# Calculated maximum gap near the Fermi level and defect formation energy of point defects in crystals that contain selenium

Below are the maximum gap near the Fermi level and defect formation energy of 10 point defects in crystals that contain selenium. All values come from calculations with r2SCAN+D3(BJ) in GPAW.

```
crystal      crystal structure                                            defect  max. gap near the Fermi level (eV)  defect formation energy (eV)
ZrTiSeS3                  P3m1                      Zr vacancy, cell of 23 atoms                                 0.5                          7.40
Sn4SeS7                     Cm        Sn vacancy (site 1 of 4), cell of 23 atoms                                 1.0                          3.78
Ga8Se5S3                  P3m1        Ga vacancy (site 1 of 8), cell of 47 atoms                                 1.2                          3.76
WSeS                        Pm        Se vacancy (site 4 of 4), cell of 23 atoms                                 0.6                          2.95
SiSe2                   P2_1/c        Si vacancy (site 1 of 2), cell of 23 atoms                                 2.1                          2.67
Bi2Sb2Te5Se                R3m        Bi vacancy (site 2 of 2), cell of 29 atoms                                 0.6                          2.39
SbSeI                     Pnma                  I interstitial, cell of 25 atoms                                 0.5                          2.35
ZrSeS                     P3m1                S-on-Se antisite, cell of 27 atoms                                 1.0                         −0.45
WMoSe2S2                    Pm  S-on-Se antisite (site 4 of 4), cell of 24 atoms                                 0.9                         −0.50
ZrHf2Se2S4                C2/m                 Zr interstitial, cell of 28 atoms                                 0.5                         −1.57
```

No clear link between the defect formation energy and the maximum gap near the Fermi level appears among these crystals. The defects are neutral, and their energies are for atoms exchanged with the pure elements.